The following table gathers calculated density of states near the Fermi level, density and volume per atom for 10 crystals that contain lanthanum. The calculations were performed in VASP at the PBEsol level.

| crystal | structure | DOS within 0.2 eV of the Fermi level (states/eV per atom) | density (g/cm³) | volume per atom (Å³) |
|---|---|---|---|---|
| LaCoCuSi2 | I-4m2 | 0.7 | 6.5 | 16.133 |
| LaY | WC type | 1.8 | 5.8 | 32.826 |
| CaLa2CrO6 | R-3 | 0.6 | 6.0 | 12.894 |
| LaTi2BiO6 | Cm | 0.2 | 7.4 | 12.075 |
| La2TiZnO6 | P4/mmm | 0.1 | 6.7 | 12.007 |
| La2PdPtSi4 | Amm2 | 0.4 | 7.4 | 19.459 |
| LaInRh2Sb | I4mm | 0.7 | 9.0 | 21.511 |
| LaNiBN | P4/nmm | 0.4 | 7.3 | 12.637 |
| KLaNb2O6 | I-42m | 0.3 | 6.0 | 12.793 |
| LaMnSi2 | P4/mmm | 0.8 | 6.5 | 15.867 |

On the whole, crystals with a higher density of states near the Fermi level also have a larger volume per atom, though the tendency is not without exceptions. Compare LaMnSi2 with La2PdPtSi4. With 0.8 states/eV per atom against 0.4 states/eV per atom, LaMnSi2 has a higher density of states near the Fermi level, yet its volume per atom of 15.867 Å³ is smaller than the 19.459 Å³ of La2PdPtSi4. If one separates the 4 crystals that contain oxygen from the others, the mean volume per atom is 12.442 Å³ in the first group and 19.739 Å³ in the second. No crystal in the table exceeds LaY in volume per atom (32.826 Å³), and none falls below La2TiZnO6 (12.007 Å³).